The table below lists the calculated minimum direct gap and surface energy of 8 films that contain oxygen. All values were obtained with PBE in VASP.

| crystal | crystal structure | film | minimum direct gap (eV) | surface energy (J/m²) |
|---|---|---|---|---|
| NbAlO4(100) | C2/m | 5.8 Å | 3.82 | 0.55 |
| LaAl2BiO6(100) | I-42m | 5.4 Å | 3.35 | 0.87 |
| YScO3(11-20) | P3m1 | 7.1 Å | 3.13 | 1.20 |
| Mg2Ti3O8(100) | C2/m | 4.9 Å | 2.81 | 0.76 |
| TiO2(001) | C2/m | 19.0 Å | 2.71 | 0.39 |
| AlBiO3(11-20) | R3c | 10.8 Å | 2.48 | 1.09 |
| In2MoO6(001) | P4_2/mnm | 19.3 Å | 1.06 | 1.07 |
| Cd2SnO4(010) | Pbam | 15.2 Å | 0.49 | 0.80 |

The largest minimum direct gap in the table belongs to NbAlO4(100) (3.82 eV), the smallest to Cd2SnO4(010) (0.49 eV). The surface energy does not appear to follow the minimum direct gap in any recognisable way here. Separating out the 3 crystals that contain aluminium gives an average minimum direct gap of 3.22 eV for this group and 2.04 eV for all others.